**Crystals that contain germanium: band gaps**

We calculated the band gaps of 11 crystals that contain germanium with HSE06, using VASP 6.6.1. The table shows the results. All structures used here had first been relaxed with PBEsol. The mean atomic mass was not calculated with the method above. It follows from the chemical formula.

```json
[
  {"crystal": "Sc2SiGeO7 (Cm)", "mean atomic mass (u)": 28, "band gap (eV)": 6.5},
  {"crystal": "Si3Ge3N8 (Pm)", "mean atomic mass (u)": 30, "band gap (eV)": 4.9},
  {"crystal": "TiGeO4 (P-42_1m)", "mean atomic mass (u)": 31, "band gap (eV)": 3.3},
  {"crystal": "ZnGeO3 (R-3)", "mean atomic mass (u)": 37, "band gap (eV)": 4.3},
  {"crystal": "Ge5SnN8 (R-3m)", "mean atomic mass (u)": 42, "band gap (eV)": 2.6},
  {"crystal": "GeSnO4 (Cmmm)", "mean atomic mass (u)": 43, "band gap (eV)": 2.8},
  {"crystal": "Ti2GePbO6 (P4/mmm)", "mean atomic mass (u)": 47, "band gap (eV)": 3.0},
  {"crystal": "MgAg2GeS4 (I-42m)", "mean atomic mass (u)": 55, "band gap (eV)": 2.0},
  {"crystal": "Si3Ge5Sn2 (C2)", "mean atomic mass (u)": 68, "band gap (eV)": 1.0},
  {"crystal": "GePbC2 (P3m1)", "mean atomic mass (u)": 76, "band gap (eV)": 0.9},
  {"crystal": "Ge4SnTe4Se (R3m)", "mean atomic mass (u)": 100, "band gap (eV)": 0.7}
]
```

- As a tendency, the mean atomic mass decreases as the band gap increases, so crystals with a larger band gap mostly show a lower mean atomic mass.
- Compared with Ge5SnN8, Ti2GePbO6 has a larger band gap (3.0 eV against 2.6 eV) but a higher mean atomic mass (47 u against 42 u), which runs against the trend.
- Among these crystals, the band gap is largest for Sc2SiGeO7 (6.5 eV) and smallest for Ge4SnTe4Se (0.7 eV).
- On average, the band gap is 4.0 eV for the 5 crystals that contain oxygen and 2.0 eV for the rest.